For this table we took 7 crystals of space group R-3 and ran optB88-vdW calculations in SIESTA 5.4.2 to get their band gap and density. The mean atomic mass column came from the formulas, not from the calculations.

| crystal | band gap (eV) | density (g/cm³) | mean atomic mass (u) |
|---|---|---|---|
| Ba2TaBiO6 | 2.6 | 7.808 | 76.1 |
| CsSbF6 | 4.2 | 4.328 | 46.1 |
| FeCl3 | 0.3 | 2.915 | 40.5 |
| KNbO3 | 3.8 | 3.929 | 36.0 |
| NaNbO3 | 3.9 | 4.181 | 32.8 |
| LiNbO3 | 3.8 | 4.348 | 29.6 |
| ZnSiO3 | 3.8 | 5.056 | 28.3 |

For band gap, the range ran from 0.3 eV for FeCl3 up to 4.2 eV for CsSbF6. Knowing the band gap of a crystal in this set told us little about its mean atomic mass. The series LiNbO3 3.8 eV, NaNbO3 3.9 eV, KNbO3 3.8 eV showed no steady trend in band gap down the group.